The table below lists the longitudinal speed of sound, Debye temperature and elastic constant C44 of 14 crystals that contain barium, all calculated with PET-OMat-S in UPET.

```
crystal	structure	longitudinal speed of sound (km/s)	elastic Debye temperature (K)	C44 (GPa)
Ba2TaAlO6	Fm-3m	6.19	491	123.75
BaSrMn2O6	Fm-3m	6.12	528	93.71
Ba2LuNbO6	Fm-3m	6.02	467	77.36
BaZn2B2	I4/mmm	4.46	340	42.70
BaCaLi2As2	P-3m1	4.49	312	31.34
Ba2MgS3	P-3m1	4.33	244	30.77
BaCu2S2	I4/mmm	4.46	295	30.22
BaSi2	P4_332	4.43	265	29.88
BaLiTiH6	F-43m	4.47	343	20.87
BaPd2Bi2	P4/mmm	2.75	144	17.42
BaSe	rock salt	3.62	205	15.18
Ba2PI	R-3m	3.07	165	13.18
BaSrSi	half-Heusler	3.38	182	7.84
BaHfTi2O6	P4/mmm	5.43	295	3.44
```

- As a rule, though not in every case, the crystals with a higher longitudinal speed of sound are also those with a higher Debye temperature.
- A counterexample is BaHfTi2O6, whose longitudinal speed of sound (5.43 km/s) is higher than that of BaZn2B2 (4.46 km/s) but whose Debye temperature (295 K) is lower than the value for BaZn2B2 (340 K).
- Taken as a group, the 4 crystals that contain oxygen average 445 K in Debye temperature, against 250 K for all other entries.